Formation energy and mean nearest-neighbour distance across crystals that contain sulfur

The table below holds calculated values of formation energy and mean nearest-neighbour distance for 13 crystals that contain sulfur. All of them come from rev-vdW-DF2 runs in VASP 6.6.1.

```
crystal       structure  formation energy (eV/atom)  mean nearest-neighbour distance (Å)
Zr2TeSeS2            Cm                     -1.4061                                 2.64
SnS2              Fd-3m                     -0.5318                                 2.59
Re4Se5S3             Cm                     -0.2875                                 2.45
PbSnS2             P4mm                     -0.4885                                 2.78
GeS           NiAs type                     -0.2601                                 2.74
Ti4Te7S              Pm                     -0.7000                                 2.69
Sn4TeSeS2            Pm                     -0.4630                                 2.74
Cd3SnS4          P4/mmm                     -0.6016                                 2.72
GeSnSb4Te2S6         Cm                     -0.3129                                 2.71
Ti5TeSe8S          P3m1                     -1.1412                                 2.55
PdSeS            Pca2_1                     -0.3082                                 2.30
Nb4TeSe4S3           Cm                     -0.9388                                 2.54
W2Sn2Se3S5           Cm                     -0.4345                                 2.48
```

The formation energy and the mean nearest-neighbour distance show no clear relation in this table. PbSnS2 has the largest mean nearest-neighbour distance in the table, 2.78 Å, and PdSeS the smallest, 2.30 Å.